Using SIESTA with PBEsol, the band gaps were calculated for 14 crystals of space group C2 that contain germanium. The table below shows what came out. The atomic positions and cell shapes come from an earlier relaxation with r2SCAN. The column with the mean atomic mass is different from the others, because it depends only on the formula and not on any calculation.

```
crystal       mean atomic mass (u)  band gap (eV)
LuYGe2O7                      47.4           3.83
Mg2Ge2Sb3P                    73.8           0.48
Hg2Ge2Sb3P                   117.8           0.00
Si11Ge                        31.8           0.45
Si2GePbO8                     38.7           1.92
Si3Ge                         39.2           0.00
Zn4SiGe3As8                   69.2           0.00
Si2GeSnO8                     31.3           3.41
Ge4PbO9                       45.8           3.67
HfTiSi3Ge                     63.9           0.00
TiNbSi2Ge2                    57.0           0.00
HfSi2GeO8                     36.3           4.58
ZrSi2GeO8                     29.0           4.60
Cd2Ge2Bi2AsP                 111.7           0.00
```

Si2GePbO8 and Si3Ge have nearly the same mean atomic mass, 38.7 u and 39.2 u, but their band gap differs clearly: 1.92 eV against 0.00 eV. As a rule, crystals with a higher mean atomic mass have a smaller band gap, though the rule does not hold in every case. LuYGe2O7 does not follow this pattern. Its mean atomic mass of 47.4 u is higher than the 31.8 u of Si11Ge, yet its band gap, 3.83 eV, is larger than that of Si11Ge (0.45 eV). A second exception appears when we compare Mg2Ge2Sb3P with Si3Ge. The mean atomic mass of Mg2Ge2Sb3P is 73.8 u, against 39.2 u for Si3Ge, yet its band gap of 0.48 eV is larger than the 0.00 eV of Si3Ge. On average, the band gap is 3.67 eV for the 6 crystals that contain oxygen and 0.12 eV for all the others.

Keep in mind that PBEsol usually gives band gaps that are smaller than measured band gaps.